## A comparison of change in volume per atom, maximum atomic spin moment and substitution energy for lanthanum-doped crystals

In the following table I have gathered the change in volume per atom, maximum atomic spin moment and substitution energy of 11 lanthanum-doped crystals, which were obtained from PBEsol calculations carried out in the unnamed code.

| crystal | crystal structure | defect | change in volume (%) | max. spin moment of an atom (μB) | substitution energy (eV) |
|---|---|---|---|---|---|
| ZrO2 | I4_1/amd | La-doped, cell of 54 atoms | 2.117 | 0.109 | 3.77 |
| GdCo5 | P6/mmm | La-doped, cell of 36 atoms | 0.871 | 6.773 | 0.43 |
| MoO3 | P2_1/c | La-doped, cell of 32 atoms | 8.996 | 0.745 | 2.99 |
| ZrHf2TiO8 | P-42m | La-doped, cell of 48 atoms | 2.889 | 0.058 | 2.91 |
| GdO | zinc blende | La-doped, cell of 32 atoms | 0.979 | 6.800 | 0.20 |
| Ca2NbBiO6 | Amm2 | La-doped, cell of 40 atoms | 1.962 | 0.072 | -0.26 |
| SrO2 | Cmcm | La-doped, cell of 36 atoms | 0.216 | 0.467 | -1.64 |
| MnZnO3 | R32 | La-doped, cell of 40 atoms | 4.577 | 2.232 | -2.29 |
| TiO2 | I4_1/amd | La-doped, cell of 30 atoms | 7.113 | 0.168 | 3.29 |
| LiNbO3 | R3c | La-doped, cell of 40 atoms | 3.790 | 0.467 | 4.40 |
| VO2 | P4_2/mnm | La-doped, cell of 24 atoms | 10.921 | 1.089 | -0.59 |

The two ends of the range of change in volume per atom are La-doped VO2, with the largest change in volume per atom of 10.921 %, and La-doped SrO2, with the smallest change in volume per atom of 0.216 %. Comparing the substitution energy with the change in volume per atom, no clear relation between the two can be seen for these crystals.

The defects are taken to be neutral, and their energies are given for atoms exchanged with the pure elements.